Density of states near the Fermi level and change in volume per atom for a set of nitrogen-doped crystals

The table lists density of states near the Fermi level and change in volume per atom for 10 nitrogen-doped crystals. All values were calculated with PBEsol in the unnamed plane-wave code.

| crystal | crystal structure | defect | DOS within 0.4 eV of the Fermi level (states/eV per atom) | change in volume (%) |
|---|---|---|---|---|
| NbMnC | Pnc2 | N-doped, cell of 24 atoms | 0.70 | −0.21 |
| HfTa4C5 | C2/m | N-doped, cell of 30 atoms | 0.29 | −0.22 |
| Ge7Pb | Pmm2 | N-doped, cell of 32 atoms | 0.15 | −2.99 |
| Ta3B4 | Immm | N-doped, cell of 35 atoms | 0.27 | 0.70 |
| ScTaC2 | R-3m | N-doped, cell of 28 atoms | 0.16 | −0.44 |
| TiTaC2 | R-3m | N-doped, cell of 28 atoms | 0.30 | −0.33 |
| SrCu2O3 | Cmmm | N-doped, cell of 36 atoms | 0.35 | 0.18 |
| SiSn | Cm | N-doped, cell of 32 atoms | 0.19 | −5.32 |
| CsO2 | I4/mmm | N-doped, −2% biaxial strain in the (001) plane, cell of 24 atoms | 1.27 | 0.94 |
| TiIrO4 | Cmmm | N-doped, cell of 24 atoms | 0.36 | 0.40 |

On the whole, change in volume per atom follows density of states near the Fermi level: where the density of states near the Fermi level is higher, the change in volume per atom tends to be larger. N-doped NbMnC and N-doped Ta3B4 go against this: N-doped NbMnC has the higher density of states near the Fermi level of the two (0.70 states/eV per atom against 0.27 states/eV per atom), yet its change in volume per atom is smaller, −0.21 % against 0.70 %. For the 3 entries that contain oxygen, the mean change in volume per atom comes to 0.51 %, while the rest come to −1.26 %. The largest change in volume per atom in the table belongs to N-doped CsO2, at 0.94 %, and the smallest to N-doped SiSn, at −5.32 %.